Computed values of volume per atom and elastic constant C12 for crystals that contain aluminium

This table presents the volume per atom and elastic constant C12 of 15 crystals that contain aluminium. The values were computed with MACE-MPA-0 using MACE. The mean atomic mass is not a result of the calculations but follows directly from the chemical formula.

| crystal | structure | volume per atom (Å³) | mean atomic mass (u) | C12 (GPa) |
|---|---|---|---|---|
| MgZrAl2O6 | P4/mmm | 9.7 | 26.55 | 98.2 |
| Al9Ni | P-6m2 | 15.7 | 30.15 | 70.2 |
| Al3Ga2AsN4 | R3m | 13.3 | 35.13 | 94.4 |
| AlFe3C | Pm-3m | 10.5 | 41.31 | 122.3 |
| Al6Cu2Ru | I4/mmm | 16.5 | 43.34 | 59.3 |
| Al6GaBAs8 | P3m1 | 22.5 | 52.61 | 62.3 |
| Al2B2Sb2AsP | R3m | 20.5 | 53.12 | 65.2 |
| Al2CoNiRu | I4mm | 12.8 | 54.53 | 172.3 |
| Al5SbAs4 | I-4m2 | 24.5 | 55.64 | 35.9 |
| AlWN2 | P3m1 | 11.1 | 59.71 | 194.9 |
| AlFeNiRu | F-43m | 12.8 | 60.65 | 173.3 |
| AlCo2Ag | P-6m2 | 13.4 | 63.18 | 125.1 |
| Al2Ir | I4_1/amd | 15.8 | 82.06 | 88.2 |
| TaAlCoCu | P4mm | 13.4 | 82.60 | 133.3 |
| Al3CuPtIr | P4mm | 13.7 | 88.63 | 169.1 |

A larger volume per atom is usually accompanied by a lower elastic constant C12 in this table. Not every crystal fits. Al3CuPtIr has a larger volume per atom than MgZrAl2O6 (13.7 Å³ against 9.7 Å³), but a higher elastic constant C12 (169.1 GPa against 98.2 GPa). Similarly, whereas Al2CoNiRu has a larger volume per atom than AlFe3C (12.8 Å³ and 10.5 Å³ respectively), the elastic constant C12 of Al2CoNiRu is higher than that of AlFe3C, with values of 172.3 GPa and 122.3 GPa. The extremes of the elastic constant C12 in this set are AlWN2, at 194.9 GPa, and Al5SbAs4, at 35.9 GPa, the former being the highest and the latter the lowest. Those 4 crystals in the table that contain arsenic average 64.5 GPa in elastic constant C12, while the others average 127.8 GPa.